Table of Fermi velocity and density of states near the Fermi level for crystals of space group R3m

The Fermi velocity and density of states near the Fermi level below were calculated for 9 crystals of space group R3m with revTPSS, using VASP 6.6.1. Structures come from an earlier relaxation with PBEsol. Unlike the other columns, the mean atomic mass is taken from the formula.

\begin{tabular}{lrrr}
\hline
crystal & mean atomic mass (u) & mean Fermi velocity (×10⁵ m/s) & DOS within 0.2 eV of the Fermi level (states/eV per atom) \\
\hline
SiSn2Pb & 118 & 6.118 & 0.2 \\
Si3C & 24 & 8.385 & 0.2 \\
ZrHfCN & 74 & 8.701 & 0.2 \\
ZrNbCN & 53 & 6.857 & 0.3 \\
HfNbCN & 74 & 6.954 & 0.3 \\
TiNbCN & 42 & 6.514 & 0.3 \\
SiPbSb2 & 120 & 6.487 & 0.4 \\
SiPbBi2 & 163 & 6.001 & 0.4 \\
RuPbP2 & 93 & 4.630 & 0.7 \\
\hline
\end{tabular}

The highest Fermi velocity belongs to ZrHfCN at 8.701 ×10⁵ m/s, the lowest Fermi velocity to RuPbP2 at 4.630 ×10⁵ m/s. On the whole, the Fermi velocity is lower where the density of states near the Fermi level is higher. ZrNbCN goes against this: its density of states near the Fermi level is higher than that of SiSn2Pb (0.3 states/eV per atom against 0.2 states/eV per atom), yet its Fermi velocity is higher (6.857 ×10⁵ m/s against 6.118 ×10⁵ m/s). With one element replaced by the next in its group, the Fermi velocity goes up each time: TiNbCN 6.514 ×10⁵ m/s, ZrNbCN 6.857 ×10⁵ m/s, HfNbCN 6.954 ×10⁵ m/s. Averaged over the 4 crystals that contain lead, the Fermi velocity is 5.809 ×10⁵ m/s. For the others it is 7.482 ×10⁵ m/s.

Calculations of this kind do not show whether all of these crystals can be made, and some exist only on paper.